This table holds the elastic constant C33, volume per atom, elastic constant C11 and shear modulus of 11 crystals of space group I4/mmm, calculated with PBE in the unnamed code. PBE usually gives volumes slightly larger than measured, so the densities here are likely slightly too low.

| crystal | C33 (GPa) | volume per atom (Å³) | C11 (GPa) | shear modulus (GPa) |
|---|---|---|---|---|
| Sc3BN4 | 587 | 10.6 | 249.2 | 113.49 |
| Hf3CN2 | 519 | 12.0 | 490.3 | 180.09 |
| Y2ScAlN4 | 342 | 12.7 | 315.9 | 126.90 |
| NbGe2 | 302 | 16.6 | 225.7 | 114.20 |
| Al2Co | 203 | 12.9 | 170.6 | 63.44 |
| Pd2Si | 184 | 15.7 | 204.3 | 40.60 |
| CuAgSn | 127 | 19.0 | 96.3 | 13.69 |
| Na4LiH5 | 47 | 13.0 | 54.3 | 21.04 |
| Na4LiBr5 | 39 | 26.3 | 34.8 | 11.78 |
| Na4MgTe2Cl2 | 29 | 26.4 | 49.1 | 13.08 |
| Na4MgTe2Br2 | 26 | 28.2 | 50.3 | 13.36 |

Sorting by elastic constant C33 roughly reverses the order by volume per atom, since higher elastic constants C33 tend to come with smaller volumes per atom. An exception is NbGe2: its elastic constant C33 is higher than that of Na4LiH5 (302 GPa against 47 GPa), yet its volume per atom is larger (16.6 Å³ against 13.0 Å³). I get the largest volume per atom for Na4MgTe2Br2, at 28.2 Å³, and the smallest volume per atom for Sc3BN4, at 10.6 Å³. Taking only the 4 crystals that contain sodium, I get a mean volume per atom of 23.5 Å³, against 14.2 Å³ for all other entries.